**Crystals that contain molybdenum: effective hole mass and mean nearest-neighbour distance**

The table holds calculated effective hole mass and mean nearest-neighbour distance. It covers 13 crystals that contain molybdenum. The calculations used PBE+D3(BJ) in VASP 6.6.1. Unlike the other columns, the mean atomic mass follows from the formula.

```
crystal            hole mass (mₑ)  mean nearest-neighbour distance (Å)  mean atomic mass (u)
WMo3S8 (P6_3/mmc)           0.700                               2.3993                 60.68
WMo3S8 (Imm2)               0.697                               2.4001                 60.68
WMo3S8 (Pm)                 0.673                               2.4063                 60.68
Mo4SeS7 (Cm)                0.732                               2.4082                 57.27
W2Mo2SeS7 (Cm)              0.715                               2.4109                 71.91
WMo3Se2S6 (Pm)              0.760                               2.4202                 68.50
WMo3Se2S6 (Cm)              0.759                               2.4208                 68.50
W2Mo2Se3S5 (Cm)             0.769                               2.4311                 79.73
WMo2Se4S2 (Cm)              0.829                               2.4693                 83.97
Mo4Se7S (Pm)                0.899                               2.4949                 80.72
WMo3Se8 (Pmm2)              0.897                               2.5294                 91.95
Mo2TeSe3 (Pmm2)             1.120                               2.5592                 92.74
W3MoTe2Se6 (Pmm2)           0.994                               2.5655                114.71
```

The largest effective hole mass belongs to Mo2TeSe3, at 1.120 mₑ. The smallest effective hole mass belongs to WMo3S8 (Pm), at 0.673 mₑ. As a rule, the effective hole mass is larger where the mean nearest-neighbour distance is larger. The rule is not strict. Not every pair fits. For WMo3S8 (Pm) the mean nearest-neighbour distance is 2.4063 Å and the effective hole mass is 0.673 mₑ. For WMo3S8 (P6_3/mmc) they are 2.3993 Å and 0.700 mₑ. The effective hole mass of WMo3S8 (Pm) is smaller, although its mean nearest-neighbour distance is larger. Split the table. The 10 crystals that contain sulfur average 0.753 mₑ in effective hole mass. The others average 1.004 mₑ.